The table summarizes PBE+D3(BJ) results from GPAW for the lattice parameter a and density of 8 crystals of space group P-6m2 that contain sulfur. Note on the columns: the mean atomic mass is derived from the formula, not from the calculations.

```
crystal,a (Å),density (g/cm³),mean atomic mass (u)
Mo2TeS3,3.225,6.1,69
TaNbSe2S2,3.363,6.9,83
VWSe2S2,3.208,6.9,76
TaMo2SnSe6S2,3.334,6.9,86
NbWSe2S2,3.273,7.2,83
ReMoSeS3,3.136,7.2,76
HfTeS,3.616,7.6,113
TaWSe2S2,3.290,8.4,98
```

The largest lattice parameter a in the table belongs to HfTeS (3.616 Å), and the smallest to ReMoSeS3 (3.136 Å). There is a general trend for the lattice parameter a to be larger where the mean atomic mass is higher. Still, there are departures from the trend, such as TaWSe2S2 and TaNbSe2S2. Here TaWSe2S2 has the higher mean atomic mass, at 98 u against 83 u, while its lattice parameter a is smaller, at 3.290 Å against 3.363 Å. When a single element is replaced by the next heavier member of its group, the lattice parameter a increases each time (VWSe2S2 3.208 Å, NbWSe2S2 3.273 Å, TaWSe2S2 3.290 Å).